### Fermi velocity, mean nearest-neighbour distance and band gap of crystals that contain zinc

Here we compare 9 crystals that contain zinc by their Fermi velocity, mean nearest-neighbour distance and band gap. Every value comes from a PBEsol calculation in VASP 6.6.1. Band gaps from PBEsol usually come out smaller than measured ones.

| crystal | mean Fermi velocity (×10⁵ m/s) | mean nearest-neighbour distance (Å) | band gap (eV) |
|---|---|---|---|
| ZnAl2Pt (P-3m1) | 8.3 | 2.5320 | 0.0 |
| ZnAl2 (P-3m1) | 12.8 | 2.7921 | 0.0 |
| HfTaZnRe (F-43m) | 3.0 | 2.7795 | 0.0 |
| ZnAlW2 (P4/mmm) | 5.4 | 2.6678 | 0.0 |
| LiZn2 (P6/mmm) | 10.4 | 2.5496 | 0.0 |
| NbZnNi2 (P4/mmm) | 4.2 | 2.5279 | 0.0 |
| ZnAgN (half-Heusler) | 3.0 | 2.3370 | 0.0 |
| BaHfZn2 (P4/mmm) | 4.1 | 2.9620 | 0.0 |
| ZnHg2Pd (Pmm2) | 8.5 | 2.7721 | 0.0 |

- Between ZnAgN, at 2.3370 Å, and BaHfZn2, at 2.9620 Å, lie the mean nearest-neighbour distances of all the other crystals.
- The Fermi velocities scatter without a clear trend when we order the crystals by mean nearest-neighbour distance.
- The mean nearest-neighbour distance barely separates HfTaZnRe (2.7795 Å) from ZnHg2Pd (2.7721 Å). The Fermi velocity does, with 3.0 ×10⁵ m/s against 8.5 ×10⁵ m/s.